### Crystals of space group Pmmm that contain gold: formation energy, density of states near the Fermi level and mean nearest-neighbour distance

For 12 crystals of space group Pmmm that contain gold we calculated the formation energy, density of states near the Fermi level and mean nearest-neighbour distance with PBEsol in VASP, and the table collects those values. Unlike the other values, the mean atomic mass doesn't come from a calculation. The formula fixes it.

```
crystal     mean atomic mass (u)  formation energy (eV/atom)  DOS within 0.2 eV of the Fermi level (states/eV per atom)  mean nearest-neighbour distance (Å)
Ni3Au                       93.3                      0.0854                                                        1.5                                 2.46
MnCoNi5Au                   75.5                      0.0341                                                        1.2                                 2.48
Mn2AlAu                     83.5                     -0.0520                                                        0.8                                 2.64
InNiAu2                    141.9                     -0.0976                                                        0.6                                 2.83
InAu2Pd                    153.8                     -0.2973                                                        0.5                                 2.87
Zn4CoCu2Au                  80.6                     -0.0969                                                        0.4                                 2.57
LiYAuP2                     71.0                     -0.8057                                                        0.4                                 2.53
In3AuP4                     83.2                      0.2164                                                        0.4                                 2.71
Zn4Cu2AuRh                  86.1                     -0.2118                                                        0.3                                 2.59
CuAgAuSn                   121.8                     -0.0127                                                        0.3                                 2.86
Zn4Ag2AuPt                 108.7                     -0.2162                                                        0.3                                 2.69
Ba2AuSbSe4                 113.7                     -0.8772                                                        0.2                                 2.96
```

- Now compare mean nearest-neighbour distance with mean atomic mass: crystals with a larger mean nearest-neighbour distance mostly have a higher mean atomic mass too.
- Against the trend, Zn4CoCu2Au has a larger mean nearest-neighbour distance than Ni3Au, 2.57 Å against 2.46 Å, and a mean atomic mass that is lower, 80.6 u against 93.3 u.
- We can write down one more exception with In3AuP4 and Zn4Cu2AuRh. The mean nearest-neighbour distance is larger for In3AuP4, 2.71 Å compared with 2.59 Å for Zn4Cu2AuRh. For mean atomic mass, though, the value of In3AuP4, 83.2 u, is lower than the value of Zn4Cu2AuRh, 86.1 u.

Whether all of these crystals can be made is a separate question that calculations of this kind do not answer, since some exist only on paper.